A table of volume per atom, formation energy, lattice parameter c and density of states near the Fermi level for crystals of the NiAs type

We report the volume per atom, formation energy, lattice parameter c and density of states near the Fermi level of 6 crystals of the NiAs type, calculated at the WC level with SIESTA.

```
crystal  volume per atom (Å³)  formation energy (eV/atom)  c (Å)  DOS within 0.2 eV of the Fermi level (states/eV per atom)
MnBi                    22.47                        0.28  5.707                                                      0.469
MoP                     14.33                       -0.69  6.425                                                      0.433
BP                      10.29                        0.63  5.043                                                      0.257
SiGe                    18.15                        0.30  5.793                                                      0.363
SiC                      8.51                        0.48  4.770                                                      0.119
GeSn                    24.54                        0.15  6.854                                                      0.470
```

- Among all entries, BP has the highest formation energy at 0.63 eV/atom, while MoP has the lowest at -0.69 eV/atom.
- A larger lattice parameter c mostly goes with a lower formation energy, though not in every case.
- This does not hold for BP and SiC: BP has the larger lattice parameter c (5.043 Å against 4.770 Å), but its formation energy is higher (0.63 eV/atom against 0.48 eV/atom).